Computed densities of states near the Fermi level for crystals of three elements

Using LDA as implemented in SIESTA, we computed the densities of states near the Fermi level of 9 crystals of three elements. The table below summarizes these values. Before these calculations, the structures had been relaxed with PBE. No calculation is needed for the mean atomic mass, which follows from the formula of each crystal.

```
crystal	structure	mean atomic mass (u)	DOS within 0.2 eV of the Fermi level (states/eV per atom)
Nb5C2N3	Immm	53.06	0.4
MnFe3Co2	P4/mmm	56.72	1.0
NiCu2Ag	P-3m1	73.41	0.6
Zn3CuAg	P3m1	73.51	0.3
CuAgSn	I4/mmm	96.71	0.3
TaWN2	P-3m1	98.20	0.4
Pd8PI	P-4	100.92	0.5
NiCuIr	P3m1	104.82	1.3
SrZnPt	Ima2	116.03	0.4
```

No clear connection between the density of states near the Fermi level and the mean atomic mass emerges from these values.